Crystals that contain nitrogen and their calculated minimum direct gap, volume per atom and density

Here we collect 9 crystals that contain nitrogen together with their minimum direct gap, volume per atom and density. Every value was calculated with LDA, using the unnamed plane-wave code.

```
crystal            minimum direct gap (eV)  volume per atom (Å³)  density (g/cm³)
MgMoN2 (P6_3/mmc)                      1.9                  9.53             6.46
Zr2SN2 (P6_3/mmc)                      1.6                 13.94             5.78
Si3Ge3N8 (Imm2)                        2.1                  8.90             5.52
GaAlN2 (P-4m2)                         3.1                 10.64             4.87
ScAlN2 (P3m1)                          3.3                 11.91             3.49
MgSiN2 (R3m)                           1.8                 10.55             3.16
AlB2N3 (Fmm2)                          3.5                  9.67             2.59
MgCN2 (R-3m)                           4.5                 10.44             2.56
BN (Fmm2)                              4.4                  8.79             2.34
```

- The density and the minimum direct gap tend to move in opposite directions: crystals with a higher density usually have a smaller minimum direct gap.
- Si3Ge3N8 and MgSiN2 go against this. Although Si3Ge3N8 has the higher density of the two (5.52 g/cm³ and 3.16 g/cm³), its minimum direct gap of 2.1 eV is larger than the 1.8 eV of MgSiN2.
- The density is highest for MgMoN2, at 6.46 g/cm³, and lowest for BN, at 2.34 g/cm³.

With LDA, calculated volumes tend to be a little smaller than measured ones, which makes the densities a little too high.